**Values of electron affinity, minimum direct gap and ionisation energy calculated for films that contain arsenic**

For 11 films that contain arsenic, the electron affinity, minimum direct gap and ionisation energy given below were calculated with SCAN in VASP 6.6.1. Structural relaxation preceded these calculations and used PBE.

| crystal | crystal structure | film | electron affinity (eV) | minimum direct gap (eV) | ionisation energy (eV) |
|---|---|---|---|---|---|
| LiBeAs(100) | P4/nmm | 11.3 Å | 2.824 | 2.0 | 4.4 |
| AlGa2Sb2As(100) | Imm2 | 4.3 Å | 4.170 | 0.9 | 5.1 |
| InAs(110) | zinc blende | 6.6 Å | 4.382 | 1.0 | 5.1 |
| BeSnAs2(11-20) | R3m | 8.0 Å | 4.604 | 0.6 | 5.1 |
| AlInSbAs(11-20) | R3m | 8.8 Å | 4.013 | 1.1 | 5.1 |
| GaInAsP(11-20) | R3m | 10.3 Å | 4.074 | 1.2 | 5.2 |
| Al2SbAs(11-20) | R3m | 8.5 Å | 4.166 | 1.5 | 5.3 |
| AlGa2As2P(010) | Imm2 | 8.0 Å | 4.044 | 1.7 | 5.4 |
| Al2InAs3(010) | Imm2 | 6.2 Å | 4.981 | 0.9 | 5.4 |
| Al2Ga3As3P2(11-20) | R3m | 4.0 Å | 3.660 | 2.2 | 5.7 |
| Al2AsP(11-20) | R3m | 7.9 Å | 4.256 | 1.9 | 5.8 |

Crystals with a larger minimum direct gap tend to have a smaller electron affinity. One departure from this trend concerns Al2AsP(11-20) and AlInSbAs(11-20). Although the minimum direct gap of Al2AsP(11-20) is larger (1.9 eV versus 1.1 eV), its electron affinity is larger (4.256 eV versus 4.013 eV). Crystals that contain phosphorus, 4 in number, average 1.8 eV in minimum direct gap, while the remainder average 1.1 eV.